The table covers 18 crystals that contain oxygen. Its columns give the band gaps, computed with LDA in GPAW. Before these calculations, each crystal structure had been relaxed with r2SCAN. Bear in mind that the mean atomic mass is not a computed value. The formula fixes it.

| crystal | structure | mean atomic mass (u) | band gap (eV) |
|---|---|---|---|
| ZrHf2GeO8 | I-42m | 54.1 | 4.2 |
| NaLaHfSnO6 | I-4 | 55.5 | 4.0 |
| ZrHf2O6 | Immm | 60.5 | 3.4 |
| La2LuAlO6 | P-6m2 | 57.6 | 3.2 |
| CaSnO3 | R-3 | 41.4 | 3.0 |
| Ta3NbO10 | Pm | 56.8 | 2.8 |
| TiO2 | Pbca | 26.6 | 2.2 |
| HfGe3O8 | C2/m | 43.7 | 1.9 |
| BaO | rock salt | 76.7 | 1.9 |
| CeO2 | fluorite | 57.4 | 1.9 |
| NaLaTi2O6 | Fm-3m | 35.4 | 1.7 |
| SrSnO3 | I4/mcm | 50.9 | 1.7 |
| La2YScO6 | P-3m1 | 50.8 | 1.6 |
| CaCdO2 | P4/mmm | 46.1 | 0.3 |
| K2TiWO6 | P4/mmm | 40.6 | 0.0 |
| ZrNbPb2O6 | P4/mmm | 69.5 | 0.0 |
| La2TiRuO6 | P4/mmm | 52.3 | 0.0 |
| PbO2 | rutile | 79.7 | 0.0 |

A near match in mean atomic mass (41.4 u for CaSnO3, 40.6 u for K2TiWO6) does not mean a near match in band gap. Here it is 3.0 eV against 0.0 eV. The mean atomic mass says little about the band gap here. The two do not follow each other in any clear way.

Measured band gaps are usually larger than those calculated with LDA.